For 12 crystals of two elements, the mean nearest-neighbour distance, density and minimum direct gap were computed with rSCAN, using GPAW 26.7.0. The results are given in the table.

| crystal | mean nearest-neighbour distance (Å) | density (g/cm³) | minimum direct gap (eV) |
|---|---|---|---|
| CdS (rock salt) | 2.723 | 5.94 | 2.4 |
| ZnO (wurtzite) | 1.968 | 5.74 | 1.3 |
| RbI (rock salt) | 3.700 | 3.48 | 4.4 |
| YN (rock salt) | 2.442 | 5.87 | 1.0 |
| LiI (wurtzite) | 2.785 | 3.34 | 4.9 |
| KBr (CsCl type) | 3.426 | 3.19 | 5.0 |
| SiGe (Ama2) | 2.381 | 3.91 | 0.7 |
| LiCl (wurtzite) | 2.372 | 1.71 | 6.6 |
| LiBr (wurtzite) | 2.538 | 2.86 | 5.5 |
| NaI (rock salt) | 3.233 | 3.68 | 4.4 |
| LiF (wurtzite) | 1.862 | 2.17 | 8.4 |
| Si3Ge (P-4m2) | 2.371 | 3.14 | 0.9 |

The density and the minimum direct gap tend to move in opposite directions here: a higher density usually comes with a smaller minimum direct gap. The trend does not hold for NaI and Si3Ge. The density is 3.68 g/cm³ for NaI and 3.14 g/cm³ for Si3Ge, while the minimum direct gap is 4.4 eV and 0.9 eV respectively, so the minimum direct gap of NaI is larger.